# Calculated band gaps of crystals of three elements

Listed here are 10 crystals of three elements with their band gaps, calculated at the PBE+D2 level using Quantum ESPRESSO. All structures had first been relaxed using r2SCAN. The mean atomic mass is fixed by the formula of each crystal and is therefore not a calculated result.

| crystal | band gap (eV) | mean atomic mass (u) |
|---|---|---|
| AgSnN (P6_3mc) | 0.00 | 80.20 |
| NaSnN (P6_3mc) | 1.05 | 51.90 |
| Sc2BN3 (P6_3mc) | 2.12 | 23.79 |
| SrRuO3 (Pnma) | 0.00 | 47.34 |
| In2Si2O7 (C2/m) | 3.00 | 36.16 |
| Al2BN3 (P6_3mc) | 4.42 | 17.80 |
| Ti3V2Ge3 (P6_3/mcm) | 0.00 | 57.92 |
| Li4HN (I4_1/a) | 2.05 | 7.13 |
| V2CdO6 (C2/m) | 2.56 | 34.48 |
| Al2InN3 (Cmc2_1) | 1.58 | 35.13 |

As a tendency, the band gap and the mean atomic mass run in opposite directions: the crystals whose band gap is larger mostly have a mean atomic mass that is lower. In2Si2O7 does not fit this tendency: its band gap is larger than that of Li4HN (3.00 eV against 2.05 eV), yet its mean atomic mass is higher (36.16 u against 7.13 u).